### Values of elastic constant C13, maximum zone-centre phonon frequency without LO shift and elastic constant C33 obtained for crystals of space group P4/mmm

The following table contains the elastic constant C13, maximum zone-centre phonon frequency without LO shift and elastic constant C33 of 12 crystals of space group P4/mmm. These values were obtained by calculation with PET-OMat-S, run in UPET.

| crystal | C13 (GPa) | max. phonon at Γ, no LO shift (cm⁻¹) | C33 (GPa) |
|---|---|---|---|
| Mg4PbAs2P2 | 16.55 | 374.7 | 68.6 |
| RbSr3AsSe2 | 9.64 | 178.0 | 92.1 |
| Mg6Zn2AlN | 10.88 | 667.7 | 96.5 |
| Mn6SiGe | 116.58 | 344.9 | 170.0 |
| Ba2NbFeO6 | 86.32 | 658.9 | 195.2 |
| Fe2SnPbO6 | 113.99 | 567.2 | 218.2 |
| Ti2Al12WMo | 61.10 | 366.5 | 245.3 |
| Al5RhMo2 | 100.36 | 355.6 | 247.2 |
| FePdPt2 | 149.55 | 204.4 | 251.6 |
| LaCrSO2 | 27.34 | 460.5 | 269.4 |
| Al2PtRh | 141.62 | 378.6 | 294.6 |
| TiAlN2 | 124.24 | 582.6 | 357.4 |

The highest elastic constant C13 in the table was that of FePdPt2 (149.55 GPa), and the lowest was that of RbSr3AsSe2 (9.64 GPa). The elastic constant C33 and the elastic constant C13 generally rose together: a higher elastic constant C33 mostly went with a higher elastic constant C13. One exception was LaCrSO2, whose elastic constant C33 of 269.4 GPa was higher than the 170.0 GPa of Mn6SiGe, while its elastic constant C13, 27.34 GPa, was lower than that of Mn6SiGe, 116.58 GPa. A mean elastic constant C13 of 116.62 GPa was found for the 3 crystals that contain iron, against 67.59 GPa for the rest. Not all of these crystals were necessarily accessible in practice. The calculations did not address this, and some structures were purely hypothetical.